# Table of minimum optical phonon frequency, elastic constant C11, transverse speed of sound and density for crystals that contain indium

For 7 crystals that contain indium, the minimum optical phonon frequency, elastic constant C11, transverse speed of sound and density were calculated with PET-OMat-S using UPET, and the results are collected below.

| crystal | structure | min. optical phonon at Γ (cm⁻¹) | C11 (GPa) | transverse speed of sound (km/s) | density (g/cm³) |
|---|---|---|---|---|---|
| InAlN2 | R-3m | 175 | 374.42 | 4.24 | 6.59 |
| In2SN | R-3m | 92 | 144.16 | 2.54 | 6.55 |
| InPdSn | P3m1 | 67 | 92.49 | 1.62 | 8.48 |
| In2Pd9Sn | P-3m1 | 59 | 211.92 | 1.92 | 10.98 |
| Al4In4Sb5As3 | P3m1 | 20 | 76.38 | 2.18 | 4.74 |
| In8Sb3As4N | P3m1 | 19 | 56.56 | 1.55 | 5.45 |
| InCo2 | P6_3/mmc | −97 | 180.76 | 1.59 | 9.11 |

The density mostly rises along with the elastic constant C11. InAlN2 does not fit this tendency. Its elastic constant C11 is higher than that of InCo2 (374.42 GPa against 180.76 GPa), yet its density is lower (6.59 g/cm³ against 9.11 g/cm³).

A quick guide to reading the table: any frequency listed with a minus sign is really imaginary, and an imaginary frequency tells us the structure isn't stable in this form.